# Computed minimum optical phonon frequency, maximum zone-centre phonon frequency without LO shift and density for a set of crystals that contain phosphorus

In this example, 14 crystals that contain phosphorus are compared. Their minimum optical phonon frequency, maximum zone-centre phonon frequency without LO shift and density were calculated with PET-OMAD-S, using UPET. The mean atomic mass is not calculated in the same way as the other columns. It is obtained from the formula alone.

| crystal | structure | min. optical phonon at Γ (cm⁻¹) | max. phonon at Γ, no LO shift (cm⁻¹) | mean atomic mass (u) | density (g/cm³) |
|---|---|---|---|---|---|
| AlGa4P4N | R3m | 56.09 | 577 | 44.4 | 4.1 |
| BiPO4 | I4_1/amd | 81.60 | 988 | 50.7 | 6.4 |
| SbP3 | Pm | 96.59 | 385 | 53.7 | 4.4 |
| Al3GaAs2P2 | Fmm2 | 95.23 | 412 | 45.3 | 3.5 |
| Al2GaPN2 | Cm | 164.19 | 668 | 30.4 | 3.8 |
| GaRu2P | P2_1 | 127.48 | 442 | 75.7 | 9.3 |
| Ga2BP3 | Cc | 94.50 | 670 | 40.5 | 4.0 |
| AlIn2SbP2 | Imm2 | 53.50 | 374 | 73.4 | 4.6 |
| Al4SbAsP2 | Cm | 61.52 | 423 | 45.8 | 3.3 |
| LiLaPbP2 | Pmmm | -54.36 | 342 | 83.0 | 6.4 |
| Ga4P3N | P-4m2 | 81.27 | 472 | 48.2 | 4.6 |
| AlGa3As3P | Pm | 66.45 | 406 | 61.5 | 4.6 |
| NbAs2PI2 | Imm2 | 27.88 | 330 | 87.9 | 5.5 |
| GaInSbP | R3m | 30.64 | 330 | 84.3 | 5.2 |

A higher mean atomic mass mostly goes with a lower maximum zone-centre phonon frequency without LO shift in this table, but not in every case. Not all crystals follow the trend, as BiPO4 and AlGa4P4N show. The mean atomic mass is higher for BiPO4 (50.7 u versus 44.4 u), but the maximum zone-centre phonon frequency without LO shift of BiPO4, 988 cm⁻¹, is higher than that of AlGa4P4N, 577 cm⁻¹. In the table of phonon frequencies, a negative value is used to stand for an imaginary frequency. Such a frequency indicates that the structure is not stable in this form.